Crystals of four elements, with density, minimum optical phonon frequency and maximum zone-centre phonon frequency without LO shift

Given below are density, minimum optical phonon frequency and maximum zone-centre phonon frequency without LO shift of 13 crystals of four elements, as calculated with MACE-MPA-0+D3(BJ) using MACE 0.3.16. Mean atomic masses are taken from the formulas, not from the calculations.

\begin{tabular}{lrrrrr}
\hline
crystal & structure & density (g/cm³) & min. optical phonon at Γ (cm⁻¹) & mean atomic mass (u) & max. phonon at Γ, no LO shift (cm⁻¹) \\
\hline
BiSbTeSe2 & C2/m & 7.0 & 42.27 & 123 & 190 \\
LiInI2Br2 & P2/m & 4.9 & 57.36 & 89 & 252 \\
GePbCO & P3m1 & 8.1 & 54.41 & 77 & 502 \\
CaSc2TiO6 & Imm2 & 3.7 & 79.97 & 27 & 681 \\
BaHf2PbO6 & Amm2 & 9.1 & -26.90 & 80 & 736 \\
ZrTiPb2O6 & P4/mmm & 8.0 & -199.62 & 65 & 738 \\
RbZr2BiO6 & P4/mmm & 6.6 & -170.15 & 57 & 787 \\
Sr2HfTiO6 & Amm2 & 6.3 & 73.68 & 50 & 800 \\
KLaSn2O6 & Fm-3m & 6.3 & -234.09 & 51 & 812 \\
SrTi2SnO6 & Fm-3m & 5.5 & -154.44 & 40 & 822 \\
Li2TaAsO6 & R-3 & 6.2 & -78.74 & 37 & 846 \\
LaHfNO2 & Pmma & 8.7 & -223.93 & 73 & 923 \\
RbLiTa2O6 & Fm-3m & 7.2 & -232.24 & 55 & 923 \\
\hline
\end{tabular}

Where the minimum optical phonon frequency is higher, the maximum zone-centre phonon frequency without LO shift is usually lower. Compare CaSc2TiO6 (minimum optical phonon frequency 79.97 cm⁻¹, maximum zone-centre phonon frequency without LO shift 681 cm⁻¹) with BiSbTeSe2 (minimum optical phonon frequency 42.27 cm⁻¹, maximum zone-centre phonon frequency without LO shift 190 cm⁻¹). CaSc2TiO6 has the higher minimum optical phonon frequency, yet the higher maximum zone-centre phonon frequency without LO shift. The minimum optical phonon frequency ranges from −234.09 cm⁻¹ for KLaSn2O6 to 79.97 cm⁻¹ for CaSc2TiO6.

In the phonon table, an imaginary frequency is listed as a negative value. Such a mode means that the structure is unstable as given.